# Band gap on the k-point mesh and net spin moment per atom for crystals of space group Pmc2_1

Below are the band gap on the k-point mesh and net spin moment per atom of 10 crystals of space group Pmc2_1. These were computed, not measured. We used PBE+U as run in VASP. Gaps under 0.1 eV are given as zero. No calculation was needed for the mean atomic mass. The formula fixed it.

```
crystal	gap on the k-point mesh (eV)	net moment per atom (μB)	mean atomic mass (u)
Eu2Zn3Ge	0.00	2.39	95.4
EuGe2SnP3	0.00	1.02	72.7
K5MnF9	1.41	0.20	28.1
NiSnP2O8	2.26	0.17	30.6
MnFeO2F2	0.14	0.17	30.1
Mg3NiSi2O8	4.45	0.14	22.6
VZn3B2O8	1.69	0.07	28.3
GdYFe2O6	2.89	0.00	45.4
LaYFe2O6	2.82	0.00	43.5
ScNiBO4	3.25	0.00	25.5
```

Net spin moment per atom and band gap on the k-point mesh tended to move in opposite directions. A larger net spin moment per atom usually came with a smaller band gap on the k-point mesh. The tendency failed for Mg3NiSi2O8 and LaYFe2O6. Mg3NiSi2O8 had a larger net spin moment per atom (0.14 μB against 0.00 μB). But its band gap on the k-point mesh of 4.45 eV was larger than the 2.82 eV of LaYFe2O6. The 7 crystals that contain oxygen had a mean net spin moment per atom of 0.08 μB. The others averaged 1.20 μB.

The results did not tell us which crystals can be made. Some of them exist only on paper.